Below are 12 sulfur-doped crystals that contain tellurium. Their gap between filled and empty levels and distance to the site's neighbours come from r2SCAN calculations run in the unnamed plane-wave code.

```
crystal     crystal structure                     defect  gap between filled and empty levels (eV)  mean distance to neighbours (Å)
BaTe                rock salt  S-doped, cell of 32 atoms                                     2.004                             3.37
AuSbTe                   C2/c  S-doped, cell of 36 atoms                                     0.603                             3.13
In3AgP2Te2              P-4m2  S-doped, cell of 32 atoms                                     0.000                             2.67
In3CuP2Te2              P-4m2  S-doped, cell of 32 atoms                                     0.000                             2.66
MgTe                      R3m  S-doped, cell of 24 atoms                                     2.851                             2.53
Mg2AlAgTe4              I-42m  S-doped, cell of 40 atoms                                     2.268                             2.49
AlAgTe2                 I-42d  S-doped, cell of 32 atoms                                     1.667                             2.46
InCuTe2                 I-42d  S-doped, cell of 32 atoms                                     0.369                             2.44
Zn5CdTe6                   Cm  S-doped, cell of 24 atoms                                     1.282                             2.43
Al2CuAgTe4                I-4  S-doped, cell of 32 atoms                                     1.511                             2.40
Zn2TeSe                 P-4m2  S-doped, cell of 32 atoms                                     1.507                             2.37
Ni3TeO6                    R3  S-doped, cell of 40 atoms                                     1.407                             1.72
```

In this table the gap between filled and empty levels and the distance to the site's neighbours show no clear relation. Split by whether they contain indium, the crystals give mean gaps between filled and empty levels of 0.123 eV (the 3 that do) and 1.678 eV (the rest).